Calculated density of states near the Fermi level and surface energy of films that contain silicon

For 7 films that contain silicon, the density of states near the Fermi level and surface energy were calculated with PBEsol, using GPAW. The results are gathered in the table below.

```
crystal        crystal structure    film  DOS within 0.2 eV of the Fermi level (states/eV per atom)  surface energy (J/m²)
VPtSi(10-10)            P6_3/mmc  14.6 Å                                                      0.932                   1.88
HfTiSiC(100)              Pmn2_1   6.1 Å                                                      0.854                   2.46
TiIrSi2(010)              Pmc2_1   4.6 Å                                                      0.739                   1.71
Re2SiGe(100)                P2_1   4.8 Å                                                      0.708                   1.84
NiPtSiGe(100)             Pmn2_1   7.0 Å                                                      0.469                   1.66
NiPdSiGe(100)             Pmn2_1   6.9 Å                                                      0.414                   1.64
ScIrSi3(100)                I4mm   8.1 Å                                                      0.410                   1.24
```

Of all the crystals listed, VPtSi(10-10) has the highest density of states near the Fermi level, at 0.932 states/eV per atom. The lowest density of states near the Fermi level belongs to ScIrSi3(100), at 0.410 states/eV per atom. If we compare the density of states near the Fermi level with the surface energy, we see a general tendency for a higher density of states near the Fermi level to come with a higher surface energy. We should not read too much into this tendency. For VPtSi(10-10) the density of states near the Fermi level is 0.932 states/eV per atom and for HfTiSiC(100) it is 0.854 states/eV per atom, so VPtSi(10-10) has the higher density of states near the Fermi level. Its surface energy, however, is lower, at 1.88 J/m² against 2.46 J/m². The mean density of states near the Fermi level is 0.530 states/eV per atom for the 3 crystals that contain germanium, and 0.734 states/eV per atom for those that do not.